Table of volume per atom and density for crystals with the cubic perovskite structure

The volume per atom and density in this table belong to 11 crystals with the cubic perovskite structure and result from calculations with PET-OMat-S in UPET. The column with the mean atomic mass follows from the formula and does not depend on the calculations.

```
crystal  volume per atom (Å³)  density (g/cm³)  mean atomic mass (u)
LaFeTe3                  28.0              6.8                   116
CsHgF3                   20.4              6.4                    78
SrHfO3                   14.2              7.4                    63
AlBiO3                   10.9              8.7                    57
SmNiO3                   10.9              7.8                    51
EuTiO3                   12.2              6.8                    50
SrZrO3                   14.5              5.2                    45
ZrGeO3                   14.1              5.0                    42
SrTiO3                   12.3              5.0                    37
ZnAgH3                    9.7              6.0                    35
SrSiO3                   10.1              5.4                    33
```

Of all entries, LaFeTe3 shows the largest volume per atom (28.0 Å³) and ZnAgH3 the smallest (9.7 Å³). You can see a tendency for the volume per atom to be larger where the mean atomic mass is higher.

Compare AlBiO3 and ZrGeO3: the mean atomic mass is 57 u for AlBiO3 and 42 u for ZrGeO3, while the volume per atom is 10.9 Å³ and 14.1 Å³. So AlBiO3 has the higher mean atomic mass but a smaller volume per atom. If you average the volume per atom over the 8 crystals that contain oxygen, you get 12.4 Å³. For the remaining crystals you get 19.4 Å³.